Results for crystals of four elements, bulk modulus, shear modulus and volume per atom

I calculated the bulk modulus, shear modulus and volume per atom of 15 crystals of four elements with PET-OMAD-S in UPET. The results are in the table.

| crystal | structure | bulk modulus (GPa) | shear modulus (GPa) | volume per atom (Å³) |
|---|---|---|---|---|
| NbVCN | P3m1 | 290.7 | 177.4 | 9.8 |
| Ta2W3Si5Ge5 | Cm | 184.7 | 136.3 | 14.5 |
| Nb2MoSi4Ge2 | Cm | 162.4 | 115.5 | 14.6 |
| TaAl7CuW2 | Cm | 148.0 | 90.2 | 14.8 |
| TiTaNbRu3 | Pmm2 | 232.5 | 54.3 | 15.0 |
| AlIn5B2P8 | Pm | 77.5 | 38.0 | 20.8 |
| Li4Mg3ZnAs4 | P-43m | 46.3 | 34.7 | 18.8 |
| AlGa2InAs4 | P-42m | 60.6 | 32.3 | 24.1 |
| Cu3Au4PdSn4 | C2/m | 107.8 | 27.3 | 17.9 |
| Zn6Te3SeS2 | P-4m2 | 58.0 | 27.0 | 23.9 |
| PtPbTeSe | P4/mmm | 83.2 | 25.5 | 23.9 |
| Sn6Te3Se2S | C2/m | 47.7 | 24.8 | 28.1 |
| AlIn3Sb2As2 | Pm | 49.5 | 23.4 | 29.9 |
| GaIn2SbAs2 | P3m1 | 49.6 | 23.4 | 28.4 |
| GaInAs2N4 | P3m1 | 124.2 | 15.2 | 13.7 |

In most cases, the crystal with the higher bulk modulus also has the higher shear modulus. Not every pair follows the tendency. GaInAs2N4 has a higher bulk modulus than Li4Mg3ZnAs4 (124.2 GPa against 46.3 GPa), yet its shear modulus of 15.2 GPa is lower than the 34.7 GPa of Li4Mg3ZnAs4.